The band gap and density given here for 8 crystals that contain rubidium are calculated values, obtained with PBE in VASP 6.6.1.

| crystal | band gap (eV) | density (g/cm³) |
|---|---|---|
| RbTlS (Immm) | 1.28 | 3.9 |
| RbBr (P2_1/m) | 4.16 | 3.2 |
| RbBr (I4/mmm) | 4.22 | 3.2 |
| RbHg6 (Fm-3m) | 0.00 | 8.6 |
| RbHg (Cmme) | 0.00 | 4.2 |
| RbCl2 (P4/mmm) | 0.00 | 2.5 |
| RbNbTe2 (P-6m2) | 0.59 | 6.0 |
| Rb3Sn (Cu3Au type) | 0.00 | 2.9 |

In the present data, the density and the band gap are not related in any evident way.